## Elastic constant C13 and shear modulus of crystals of four elements

The table covers 12 crystals of four elements. Their elastic constant C13 and shear modulus were not measured but calculated, using SevenNet-l3i5 as implemented in SevenNet.

```json
[
  {"crystal": "CdPbSeS (P4/mmm)", "C13 (GPa)": 26.5, "shear modulus (GPa)": 26},
  {"crystal": "Al3AsPN (P3m1)", "C13 (GPa)": 56.4, "shear modulus (GPa)": 28},
  {"crystal": "Ca2ZrPbO6 (P4/mmm)", "C13 (GPa)": 70.4, "shear modulus (GPa)": 63},
  {"crystal": "Sr3NbAlO7 (I4mm)", "C13 (GPa)": 87.2, "shear modulus (GPa)": 58},
  {"crystal": "Mg2Zn2AgAu (P-6m2)", "C13 (GPa)": 43.4, "shear modulus (GPa)": 10},
  {"crystal": "Zr2HfNb2N5 (I4mm)", "C13 (GPa)": 159.2, "shear modulus (GPa)": 102},
  {"crystal": "MnFeNi3Pt3 (P4mm)", "C13 (GPa)": 229.7, "shear modulus (GPa)": 71},
  {"crystal": "MnZnSO (P3m1)", "C13 (GPa)": 51.7, "shear modulus (GPa)": 18},
  {"crystal": "Ba3MgP2O (P4/mmm)", "C13 (GPa)": 22.1, "shear modulus (GPa)": 15},
  {"crystal": "NaLaIrO4 (I4mm)", "C13 (GPa)": 82.1, "shear modulus (GPa)": 41},
  {"crystal": "TiPbTeO2 (P4mm)", "C13 (GPa)": 46.9, "shear modulus (GPa)": 22},
  {"crystal": "Al4CoNiAg2 (I4mm)", "C13 (GPa)": 129.6, "shear modulus (GPa)": 21}
]
```

- Where the shear modulus was higher, the elastic constant C13 was mostly higher too.
- Not every pair followed it. CdPbSeS had a higher shear modulus than MnZnSO (26 GPa against 18 GPa), but an elastic constant C13 of 26.5 GPa, which was lower than the 51.7 GPa of MnZnSO.
- MnFeNi3Pt3 came out with the highest elastic constant C13 (229.7 GPa), while Ba3MgP2O had the lowest (22.1 GPa).